This section reports the volume per atom and density of 9 crystals of space group P4/mmm. The values were calculated with the unnamed code, using r2SCAN.

\begin{tabular}{lrr}
\hline
crystal & volume per atom (Å³) & density (g/cm³) \\
\hline
CdHgO2 & 13.71 & 10.4 \\
TeSe & 27.42 & 6.3 \\
MgHf2IN3 & 14.98 & 8.7 \\
AlMo3 & 15.42 & 8.5 \\
Cs2InPBr6 & 33.95 & 4.4 \\
MnFe4Co2Pt & 12.37 & 9.9 \\
GaInN2 & 11.19 & 7.9 \\
LiSbSe2 & 22.82 & 5.2 \\
Ru3WSi2 & 13.08 & 11.5 \\
\hline
\end{tabular}

When the crystals are compared in pairs, the one with the larger volume per atom usually has the lower density. A counterexample is CdHgO2, whose volume per atom (13.71 Å³) is larger than that of GaInN2 (11.19 Å³) but whose density (10.4 g/cm³) is higher than the value for GaInN2 (7.9 g/cm³). CdHgO2 is denser than GaInN2 despite a larger volume per atom. This follows from the heavier atoms of CdHgO2, with a mean atomic mass of 86.25 u against 53.14 u. Of the crystals listed, Cs2InPBr6 has the largest volume per atom, 33.95 Å³, and GaInN2 has the smallest volume per atom, 11.19 Å³.